Below you'll find minimum optical phonon frequency and mean nearest-neighbour distance for 14 crystals that contain lithium. These are calculated values (MACE-MPA-0, run in MACE).

```
crystal	structure	min. optical phonon at Γ (cm⁻¹)	mean nearest-neighbour distance (Å)
Li2SnF6	P-31m	165.25	2.0257
Li4SiO4	Cmcm	91.18	1.8029
Li4Co3MoP4	Amm2	90.22	2.3721
Li6CdO4	P4_2/nmc	69.60	1.9772
NaLiLa2Hf4O12	P1	66.93	2.1303
Li2TaOsS6	R3	51.90	2.3264
LiCuSn	P6_3/mmc	34.77	2.7113
Sr4LiMg	I422	26.68	3.6066
NaLiSn4O6	P-3m1	-60.10	2.2531
Li6HgO4	P4_2/nmc	-68.02	1.9802
Li2ZnSeO	P4/mmm	-89.69	2.1844
LiScHf2O6	Pmm2	-156.12	2.0101
Li2TaNbO6	P4/mmm	-250.86	2.1146
LiHf2BiO6	P4/mmm	-251.02	2.2091
```

The minimum optical phonon frequency and the mean nearest-neighbour distance don't appear to be related in any obvious way here. Split the table by whether the crystals contain oxygen: the 9 that do average -72.01 cm⁻¹ in minimum optical phonon frequency, the others 73.76 cm⁻¹. At the top end for minimum optical phonon frequency is Li2SnF6 with 165.25 cm⁻¹. At the bottom is LiHf2BiO6 with -251.02 cm⁻¹. Quick note on reading the table: a negative frequency there is really an imaginary one, and it means the structure is not stable in this form.